This table holds calculated gap between filled and empty levels and maximum atomic spin moment for 11 point defects in crystals that contain oxygen. The calculations used r2SCAN+rVV10 and were run in the unnamed plane-wave code. The geometries come from a prior relaxation carried out with PBEsol.

```
crystal    crystal structure                                                            defect  gap between filled and empty levels (eV)  max. spin moment of an atom (μB)
MnSeO4                  Cmcm                               Mn-on-Se antisite, cell of 36 atoms                                     0.000                             3.953
V2Mn2O7                 C2/m                         O vacancy (3-fold site), cell of 32 atoms                                     0.019                             3.873
ZrO2                P4_2/mnm                                      Zr vacancy, cell of 23 atoms                                     0.491                             1.058
YNbGe2O8                 I-4                        Ge vacancy (site 2 of 2), cell of 23 atoms                                     0.383                             0.672
HfTiPb2O6               P4mm                                      Ti vacancy, cell of 39 atoms                                     0.395                             0.586
SiGeO4                    C2                                         N-doped, cell of 36 atoms                                     1.716                             0.543
Sc2Si2O7                C2/m                               Sc-on-Si antisite, cell of 33 atoms                                     0.056                             0.341
WPbO4                 I4_1/a                                         P-doped, cell of 24 atoms                                     0.586                             0.304
ZnO                 P4_2/mnm  P-doped, +3% biaxial strain in the (001) plane, cell of 32 atoms                                     0.000                             0.229
ScGaIn2O6                 R3                                        Hg-doped, cell of 40 atoms                                     0.000                             0.151
SiO2                  P6_322                                        Al-doped, cell of 36 atoms                                     0.000                             0.139
```

I see no clear connection between the maximum atomic spin moment and the gap between filled and empty levels of these crystals.